Using VASP with r2SCAN, the bulk modulus and mean nearest-neighbour distance were calculated for 9 crystals of space group P-43m, and the results are gathered in the table. The mean atomic mass in the table requires no calculation, since it follows from the formula.

| crystal | mean atomic mass (u) | bulk modulus (GPa) | mean nearest-neighbour distance (Å) |
|---|---|---|---|
| B4P3N | 18.77 | 195.55 | 1.79 |
| Ga4Sb3P | 84.39 | 61.21 | 2.51 |
| MgBe3Te4 | 70.22 | 53.02 | 2.52 |
| Ga4PN3 | 43.99 | 154.98 | 2.04 |
| Mg3CdTe4 | 86.97 | 38.40 | 2.80 |
| In4Sb3As | 112.44 | 46.15 | 2.74 |
| B4AsP3 | 26.39 | 163.15 | 1.98 |
| In4As3N | 87.26 | 69.92 | 2.40 |
| Al4Sb3P | 63.02 | 62.52 | 2.52 |

There is a general trend for the mean nearest-neighbour distance to be smaller where the bulk modulus is higher. Not every crystal follows this pattern. Compare Al4Sb3P and Ga4Sb3P, whose bulk modulus values are 62.52 GPa and 61.21 GPa, respectively. Although the bulk modulus of Al4Sb3P is higher, its mean nearest-neighbour distance (2.52 Å) is larger than that of Ga4Sb3P (2.51 Å).